## Scandium vacancies compared by defect formation energy, outward shift of the neighbours and maximum shift of a host atom

For 6 scandium vacancies the table gives defect formation energy, outward shift of the neighbours and maximum shift of a host atom. The numbers were calculated with MACE-MPA-0, run in MACE.

| crystal | crystal structure | defect | defect formation energy (eV) | mean outward shift of neighbours (Å) | max. shift of a host atom (Å) |
|---|---|---|---|---|---|
| ScAl2 | cubic Laves | Sc vacancy, cell of 23 atoms | 2.5 | 0.00 | 0.070 |
| ScAlIn2N4 | C2/m | Sc vacancy, cell of 31 atoms | 5.9 | 0.17 | 0.178 |
| MgSc2Se4 | spinel | Sc vacancy, cell of 27 atoms | 6.0 | 0.19 | 0.833 |
| YSc2In2N5 | Cm | Sc vacancy (site 2 of 2), cell of 29 atoms | 6.8 | 0.19 | 0.208 |
| YSc4Al2N7 | Cm | Sc vacancy (site 4 of 4), cell of 41 atoms | 7.0 | 0.17 | 0.879 |
| Sc5AlInN7 | Cm | Sc vacancy (site 4 of 5), cell of 27 atoms | 7.4 | 0.13 | 0.174 |

A larger outward shift of the neighbours usually comes with a larger maximum shift of a host atom here, with some exceptions. The trend fails for the Sc vacancy in YSc2In2N5 and the Sc vacancy in YSc4Al2N7. The Sc vacancy in YSc2In2N5 leads in outward shift of the neighbours, 0.19 Å to 0.17 Å, and yet its maximum shift of a host atom of 0.208 Å is smaller than the 0.879 Å of the Sc vacancy in YSc4Al2N7.